The table lists 6 films that contain oxygen with their minimum direct gap and ionisation energy. We calculated these values with PBE+U, using VASP. We used structures relaxed previously with PBEsol.

| crystal | crystal structure | film | minimum direct gap (eV) | ionisation energy (eV) |
|---|---|---|---|---|
| ZnCdO2(100) | Pmn2_1 | 10.2 Å | 1.0 | 5.98 |
| ZnO(10-10) | wurtzite | 8.4 Å | 1.6 | 6.19 |
| Mg2ZnO3(11-20) | P-3m1 | 9.0 Å | 1.7 | 4.86 |
| V2O5(010) | Pmmn | 11.6 Å | 2.0 | 6.58 |
| ZnSnO3(001) | C2/m | 5.9 Å | 2.2 | 7.59 |
| TiO2(001) | P4_2/mnm | 8.8 Å | 2.9 | 6.31 |

We observe a positive trend between the minimum direct gap and the ionisation energy. Exceptions may occur. An exception appears for Mg2ZnO3(11-20) and ZnCdO2(100). Their minimum direct gaps are 1.7 eV and 1.0 eV, so the minimum direct gap of Mg2ZnO3(11-20) is larger. Their ionisation energies are 4.86 eV and 5.98 eV, so the ionisation energy of Mg2ZnO3(11-20) is lower.